Here we look at 11 crystals that contain tellurium. Their mean nearest-neighbour distance, transverse speed of sound, effective hole mass and effective electron mass were calculated with PBEsol, using the unnamed code, and are collected in the table.

| crystal | mean nearest-neighbour distance (Å) | transverse speed of sound (km/s) | hole mass (mₑ) | electron mass (mₑ) |
|---|---|---|---|---|
| CdPb3Te2Se2 (R3m) | 3.02 | 1.591 | 0.267 | 0.17 |
| ZnBeTe2 (I-42d) | 2.48 | 2.386 | 0.255 | 0.34 |
| LiAgB2Te4 (I-4) | 2.39 | 1.945 | 0.317 | 0.75 |
| LiIn2CuTe4 (I-4) | 2.64 | 1.651 | 0.196 | 0.08 |
| AlAgSiTe2Se2 (C2) | 2.44 | 1.938 | 0.277 | 0.53 |
| Ge3TeSeS (Cm) | 2.61 | 2.381 | 0.089 | 0.23 |
| LiTaTeO6 (Imma) | 2.00 | 4.051 | 1.299 | 0.63 |
| Pb8Te4SeS3 (R-3m) | 3.04 | 1.876 | 0.105 | 0.12 |
| Mg2AlCuTe4 (I-42m) | 2.64 | 1.895 | 0.433 | 0.14 |
| Zn3Te2S (P3m1) | 2.47 | 2.193 | 0.188 | 0.11 |
| Zn6Te2Se3S (P1) | 2.46 | 2.341 | 0.410 | 0.07 |

- Here the transverse speed of sound and the mean nearest-neighbour distance tend to move in opposite directions.
- Check ZnBeTe2 and LiAgB2Te4 for yourself. ZnBeTe2 has the higher transverse speed of sound (2.386 km/s, against 1.945 km/s for LiAgB2Te4), yet its mean nearest-neighbour distance (2.48 Å) is larger than that of LiAgB2Te4 (2.39 Å).
- The highest transverse speed of sound in the table is that of LiTaTeO6, at 4.051 km/s. At the other end stands CdPb3Te2Se2, with 1.591 km/s.